# Overview of the calculated maximum shift of a host atom and outward shift of the neighbours of point defects in crystals that contain tellurium

The maximum shift of a host atom and outward shift of the neighbours of 9 point defects in crystals that contain tellurium are listed in the table below. All values were calculated with rVV10 in the unnamed code.

| crystal | crystal structure | defect | max. shift of a host atom (Å) | mean outward shift of neighbours (Å) |
|---|---|---|---|---|
| Ga2GeSb2Te7 | P3m1 | Sb vacancy (site 2 of 2), cell of 35 atoms | 1.681 | 0.4 |
| ThTe2I2 | C2/m | Te vacancy (site 2 of 2), cell of 29 atoms | 1.347 | -1.3 |
| GeSnTeSe | Pm | Te-on-Sn antisite (next to 2 Se and 1 Te), cell of 32 atoms | 0.465 | 0.1 |
| ScGeSbTe4 | R3m | Sc-on-Sb antisite, cell of 28 atoms | 0.261 | -0.2 |
| GeBi4Te7 | P-3m1 | Bi vacancy (site 1 of 2), cell of 35 atoms | 0.234 | -0.1 |
| WMo3Te8 | P-6m2 | W-on-Te antisite (site 3 of 4), cell of 36 atoms | 0.177 | -0.2 |
| WMo3Te6Se2 | – | W-on-Te antisite (site 5 of 6), sheet, cell of 24 atoms | 0.175 | 0.0 |
| Ge4TeSeS2 | Pm | Ge-on-Se antisite, cell of 32 atoms | 0.153 | 0.1 |
| GeSb4Te7 | P-3m1 | Ge-on-Sb antisite (site 1 of 2), cell of 36 atoms | 0.088 | -0.1 |

When the crystals are compared by maximum shift of a host atom, no consistent pattern in the outward shift of the neighbours emerges.